Below are 7 crystals of space group P2_1/m. Their band gaps come from PBE calculations run in VASP 6.6.1. All structures used here come from an earlier relaxation with PBEsol. Mean atomic masses are given for comparison. They follow from the formula and are not an output of the calculations.

<table>
<tr><th>crystal</th><th>band gap (eV)</th><th>mean atomic mass (u)</th></tr>
<tr><td>Pd2SiGe</td><td>0.0</td><td>78.39</td></tr>
<tr><td>Ru2SiGe</td><td>0.0</td><td>75.71</td></tr>
<tr><td>NiIrGe2</td><td>0.0</td><td>99.04</td></tr>
<tr><td>ZrHfSe4</td><td>0.8</td><td>97.60</td></tr>
<tr><td>ZrHfS4</td><td>0.9</td><td>66.33</td></tr>
<tr><td>GeSnO4</td><td>1.4</td><td>42.56</td></tr>
<tr><td>ZrHfO4</td><td>4.3</td><td>55.62</td></tr>
</table>

In most cases a crystal whose band gap is larger than another's has a mean atomic mass that is lower. This does not hold for ZrHfSe4 against Ru2SiGe. With 0.8 eV its band gap is larger than the 0.0 eV of Ru2SiGe, but its mean atomic mass is higher: 97.60 u compared with 75.71 u.

PBE usually gives band gaps that are smaller than those measured.